## Films with (10-10) faces: computed density of states near the Fermi level and net spin moment per atom

The following density of states near the Fermi level and net spin moment per atom of 8 films with (10-10) faces were calculated with the unnamed code at the HSE06 level. Structures used here come from an earlier relaxation with PBEsol.

```
crystal,crystal structure,film,DOS within 0.2 eV of the Fermi level (states/eV per atom),net moment per atom (μB)
InNi3(10-10),P6_3/mmc,13.7 Å,0.29,0.45
Ba2TiMnSe6(10-10),P-3m1,6.0 Å,0.18,0.30
Cr2Ag3AuO4(10-10),–,"10 Å, Au at the surface",0.13,0.54
Mn2ZnO6(10-10),P-31m,12.4 Å,0.11,0.44
NaCr2Ag3O4(10-10),–,"10 Å, Na at the surface",0.12,0.57
Cr2CuAg3O4(10-10),–,"10 Å, Cu at the surface",0.13,0.57
MnInCu4(10-10),P6_3mc,4.2 Å,0.39,0.75
CrAg2O2(10-10),–,"10 Å, Ag at the surface",0.12,0.56
```

Sorting by density of states near the Fermi level does not bring the net spin moments per atom into any clear order. For the 5 crystals that contain oxygen, the mean density of states near the Fermi level comes to 0.12 states/eV per atom, while the other crystals give 0.29 states/eV per atom. The densities of states near the Fermi level span 0.11 states/eV per atom (Mn2ZnO6(10-10)) to 0.39 states/eV per atom (MnInCu4(10-10)).